The following table gathers 10 films with (110) faces. For each of them, the surface energy and mean nearest-neighbour distance were obtained by calculation with PBE in CP2K.

<table>
<tr><th>crystal</th><th>crystal structure</th><th>film</th><th>surface energy (J/m²)</th><th>mean nearest-neighbour distance (Å)</th></tr>
<tr><td>ZnCdO2(110)</td><td>P4/mmm</td><td>4.6 Å</td><td>0.4</td><td>2.1694</td></tr>
<tr><td>NbP(110)</td><td>I4_1md</td><td>5.9 Å</td><td>2.2</td><td>2.4759</td></tr>
<tr><td>W(110)</td><td>bcc</td><td>9.0 Å</td><td>3.3</td><td>2.6902</td></tr>
<tr><td>ZrHfC2(110)</td><td>P4/mmm</td><td>9.3 Å</td><td>1.8</td><td>2.2742</td></tr>
<tr><td>YScInN3(110)</td><td>I4mm</td><td>4.7 Å</td><td>0.8</td><td>2.2270</td></tr>
<tr><td>ZrHfN2(110)</td><td>P4/mmm</td><td>6.9 Å</td><td>1.5</td><td>2.2156</td></tr>
<tr><td>GePb(110)</td><td>zinc blende</td><td>11.4 Å</td><td>0.5</td><td>2.7954</td></tr>
<tr><td>CsTlBrCl(110)</td><td>P4mm</td><td>10.3 Å</td><td>0.1</td><td>3.1764</td></tr>
<tr><td>Mo(110)</td><td>bcc</td><td>8.9 Å</td><td>2.9</td><td>2.6677</td></tr>
<tr><td>AlSb(110)</td><td>zinc blende</td><td>6.6 Å</td><td>0.6</td><td>2.6930</td></tr>
</table>

The mean nearest-neighbour distance and the surface energy do not appear to be related in any clear way for these crystals.